# Results for crystals that contain gallium: effective hole mass and mean nearest-neighbour distance

This entry records effective hole mass and mean nearest-neighbour distance of 14 crystals that contain gallium. The values were calculated with PBEsol, using GPAW 26.7.0.

| crystal | hole mass (mₑ) | mean nearest-neighbour distance (Å) |
|---|---|---|
| Al3GaIn2Sb2As4 (C2) | 0.08 | 2.540 |
| Al2Ga2SbAs3 (Amm2) | 0.12 | 2.486 |
| Al4GaAs5 (Cm) | 0.20 | 2.461 |
| GaInSeS (P2_1) | 0.42 | 2.484 |
| GaBiS3 (P2_1/m) | 1.70 | 2.404 |
| SrLi3GaTe4 (P-43m) | 0.83 | 2.761 |
| GaInS3 (R32) | 0.62 | 2.480 |
| AlGaInAs3 (P1) | 0.10 | 2.485 |
| AlGa2InAs4 (Pm) | 0.08 | 2.479 |
| Al2Ga2Se5S (Cm) | 0.95 | 2.420 |
| Be2GaCuS4 (I-42m) | 0.54 | 2.164 |
| Ga2AgAuS4 (I-4) | 0.17 | 2.356 |
| BaGa2As2 (P2_1/c) | 0.42 | 2.663 |
| Ga2Cu2SeS3 (C2) | 0.26 | 2.298 |

The effective hole mass and the mean nearest-neighbour distance did not follow each other in any clear way here. The largest mean nearest-neighbour distance was found for SrLi3GaTe4, at 2.761 Å. The smallest mean nearest-neighbour distance was that of Be2GaCuS4, at 2.164 Å.